**Point defects in crystals that contain iron: maximum atomic spin moment and density of states near the Fermi level**

The numbers in this table are calculated, not measured: maximum atomic spin moment and density of states near the Fermi level for 8 point defects in crystals that contain iron, from PBE runs in the unnamed code.

| crystal | crystal structure | defect | max. spin moment of an atom (μB) | DOS within 0.4 eV of the Fermi level (states/eV per atom) |
|---|---|---|---|---|
| Ba2NbFeO6 | Amm2 | Ba vacancy, cell of 29 atoms | 3.5 | 0.13 |
| FeCuSeO | P3m1 | 25% Cl | 3.3 | 0.69 |
| FeCo | C2/m | Co vacancy (14-fold site), cell of 23 atoms | 2.8 | 0.76 |
| HfFe2 | cubic Laves | O interstitial, cell of 25 atoms | 2.0 | 0.83 |
| Fe | bcc | Pt-doped, cell of 32 atoms | 2.4 | 0.91 |
| ScFeGe | P-62m | Ge vacancy (next to 3 Fe and 6 Sc), cell of 26 atoms | 2.3 | 0.96 |
| FeNi4 | I4/m | Ni vacancy, cell of 29 atoms | 2.9 | 1.16 |
| Mn6FeCu | Pm-3 | 16.7% Hf | 1.2 | 1.33 |

In most cases the crystal with the larger maximum atomic spin moment has the lower density of states near the Fermi level. The Ni vacancy in FeNi4 and the O interstitial in HfFe2 don't fit this. The maximum atomic spin moment of the Ni vacancy in FeNi4 is larger (2.9 μB vs. 2.0 μB), but its density of states near the Fermi level of 1.16 states/eV per atom is higher than the 0.83 states/eV per atom of the O interstitial in HfFe2.